# Worked example: density of states near the Fermi level, volume per atom and density of crystals of two elements

In the table that follows, each of 13 crystals of two elements is listed with its density of states near the Fermi level, volume per atom and density, as calculated in the unnamed code with HSE06.

```
crystal  structure  DOS within 0.2 eV of the Fermi level (states/eV per atom)  volume per atom (Å³)  density (g/cm³)
NiMo3        Pm-3n                                                      0.759                14.118            10.19
CoGe2       I4/mcm                                                      0.261                13.439             8.41
Cu3Ir     P6_3/mmc                                                      0.511                12.501            12.71
NiMo          Pmma                                                      0.614                12.723            10.09
PbSe     CsCl type                                                      0.229                26.370             9.01
Cr2N         P-31m                                                      0.551                 9.224             7.08
PdPt2       I4/mmm                                                      1.196                14.985            18.34
TiCu2       P6/mmm                                                      0.553                13.226             7.32
InAg3       I4/mmm                                                      0.255                18.686             9.74
Pt2Rh       I4/mmm                                                      1.305                14.603            18.69
V2Sn        I4/mmm                                                      0.440                15.422             7.92
CoMo2       I4/mcm                                                      0.736                13.607            10.20
Pd2Ir7       P-31m                                                      0.830                14.120            20.36
```

Of all the crystals in the table, PbSe has the largest volume per atom, 26.370 Å³, and Cr2N the smallest, 9.224 Å³. Sorting the crystals by density leaves the volume per atom scattered, so within this table the two are not clearly related. The relation we need is simple. Density is the mean atomic mass divided by the volume per atom, and when these are expressed in u and Å³, the factor 1.6605 converts the quotient into g/cm³.